Computed values for crystals that contain calcium: band gap and transverse speed of sound

The table below gives the band gap and transverse speed of sound of 12 crystals that contain calcium, calculated with PBE in VASP 6.6.1. Mean atomic masses are taken from the formulae and do not come from the calculations.

```
crystal            structure  band gap (eV)  transverse speed of sound (km/s)  mean atomic mass (u)
CaPbF4                  R-3m          4.659                              2.16                  53.9
CaPbF4                P4/mmm          4.497                              2.25                  53.9
K5SrCaP3               I-4m2          0.457                              2.46                  41.6
Ca2WSeO8                 I-4          3.759                              2.62                  39.2
BaCaHf2O6             P4/mmm          3.601                              3.53                  63.0
CaRuO3      cubic perovskite          0.000                              3.57                  37.8
Ca4Al6SO12             I-43m          3.727                              3.58                  23.8
CaSc2SnO6                R-3          3.780                              3.99                  34.5
Ca2GeO4                 Pbam          2.652                              4.08                  31.0
Ca2ZrHfO6             P4/mmm          3.433                              4.09                  44.6
CaMg7Si4               P-43m          0.330                              4.39                  26.9
CaTiSO2               P4/mmm          0.847                              4.63                  30.4
```

Where the transverse speed of sound is higher, the mean atomic mass is generally lower. One departure from the tendency involves Ca2ZrHfO6 and CaRuO3. Although Ca2ZrHfO6 has the higher transverse speed of sound of the two, at 4.09 km/s against 3.57 km/s, its mean atomic mass of 44.6 u is higher than the 37.8 u of CaRuO3. Compare BaCaHf2O6 and CaRuO3: the transverse speed of sound differs little (3.53 km/s against 3.57 km/s), while the mean atomic mass differs markedly (63.0 u against 37.8 u). The values of transverse speed of sound span the interval between CaPbF4 (R-3m), with 2.16 km/s, and CaTiSO2, with 4.63 km/s. The mean transverse speed of sound is 3.76 km/s for the 8 crystals that contain oxygen and 2.81 km/s for the remainder. With PBE, calculated band gaps tend to fall below the measured values.